A look at Fermi velocity and density of states near the Fermi level in crystals of space group P4/mmm

Here are 8 crystals of space group P4/mmm, with their Fermi velocity and density of states near the Fermi level as calculated with PBE+SOC using GPAW. Before these calculations, the crystal structures had been relaxed with PBE. The column for mean atomic mass is the exception here: it is read off the formula, not computed.

| crystal | mean Fermi velocity (×10⁵ m/s) | mean atomic mass (u) | DOS within 0.2 eV of the Fermi level (states/eV per atom) |
|---|---|---|---|
| IrW | 7.238 | 188 | 0.478 |
| RhW | 7.001 | 143 | 0.512 |
| Nb2SiC | 5.620 | 56 | 0.529 |
| LiAlAg2 | 12.067 | 62 | 0.255 |
| RuW | 5.678 | 142 | 1.027 |
| VMoC2 | 5.195 | 43 | 0.576 |
| ZnPt | 10.585 | 130 | 0.231 |
| PdPt | 3.086 | 151 | 1.656 |

Looking at density of states near the Fermi level alone, PdPt leads with 1.656 states/eV per atom, and ZnPt trails with 0.231 states/eV per atom. Where the density of states near the Fermi level is higher, the Fermi velocity is mostly lower. Not every pair fits. With a density of states near the Fermi level of 0.255 states/eV per atom, LiAlAg2 is ahead of ZnPt at 0.231 states/eV per atom, but its Fermi velocity of 12.067 ×10⁵ m/s is higher than the 10.585 ×10⁵ m/s of ZnPt.